# Calculated band gap on the k-point mesh and net spin moment per atom of crystals that contain oxygen

For 11 crystals that contain oxygen, the table gives the band gap on the k-point mesh and net spin moment per atom as calculated with r2SCAN in VASP 6.6.1. All crystal structures are relaxed beforehand with PBE+U. A gap below 0.1 eV counts as zero. Unlike the other columns, the mean atomic mass comes directly from the formula rather than from the calculations.

| crystal | structure | gap on the k-point mesh (eV) | mean atomic mass (u) | net moment per atom (μB) |
|---|---|---|---|---|
| VP3O9 | Cc | 1.0 | 22.14 | 0.154 |
| K3Mn2O4 | Fddd | 0.0 | 32.35 | 1.000 |
| Mn4CdO8 | R-3m | 0.0 | 35.40 | 1.077 |
| V4BiO10 | C2/m | 0.0 | 38.18 | 0.200 |
| Sr2CoTeO6 | P2_1/c | 1.3 | 45.78 | 0.000 |
| Nb2Cr2PbO9 | Cmc2_1 | 1.0 | 45.79 | 0.429 |
| Ti2V2Bi2O11 | P1 | 0.3 | 46.56 | 0.117 |
| NaTa4Fe5O18 | Cm | 1.5 | 46.93 | 0.178 |
| Y2CoOsO7 | Imma | 0.0 | 49.00 | 0.383 |
| Ba6Cr5O15 | R32 | 0.2 | 50.92 | 0.461 |
| Ba2MnWO6 | Fm-3m | 1.7 | 60.94 | 0.000 |

Crystals with a larger net spin moment per atom tend to have a smaller band gap on the k-point mesh, although the trend is not strict. Compared with V4BiO10, Ba6Cr5O15 has a larger net spin moment per atom (0.461 μB against 0.200 μB) but a larger band gap on the k-point mesh (0.2 eV against 0.0 eV), contrary to the trend.